Crystals that contain gallium: longitudinal speed of sound, refractive index and formation energy

Calculations with PBEsol in the unnamed code gave the longitudinal speed of sound, refractive index and formation energy of 9 crystals that contain gallium, which are collected in this table.

```
crystal	longitudinal speed of sound (km/s)	long-wavelength refractive index	formation energy (eV/atom)
GaN (wurtzite)	7.364	2.43	-0.5875
AlGaS3 (R3c)	6.588	2.99	-0.8481
Li2Ga2Se3S (C2)	4.043	2.40	-0.9252
Al2GaCu3S6 (C2/m)	5.434	2.78	-0.6193
AlGa3Te2S4 (Cm)	3.627	2.58	-0.6457
Al2Ga2GeO8 (C2/m)	7.745	1.89	-2.3133
Al3GaTe2S4 (Cm)	3.909	2.49	-0.7906
Al5GaN6 (P31m)	9.707	2.18	-1.3229
YAl2GaN4 (Pm)	7.435	2.41	-1.1283
```

The calculated formation energy was highest for GaN (-0.5875 eV/atom) and lowest for Al2Ga2GeO8 (-2.3133 eV/atom). In most cases, a higher formation energy went with a higher refractive index. The tendency did not hold for GaN and AlGaS3. GaN had a formation energy of -0.5875 eV/atom and a refractive index of 2.43, while AlGaS3 had -0.8481 eV/atom and 2.99, so the higher formation energy came with the lower refractive index. The 5 crystals that contain sulfur had a mean formation energy of -0.7658 eV/atom, the others one of -1.3380 eV/atom.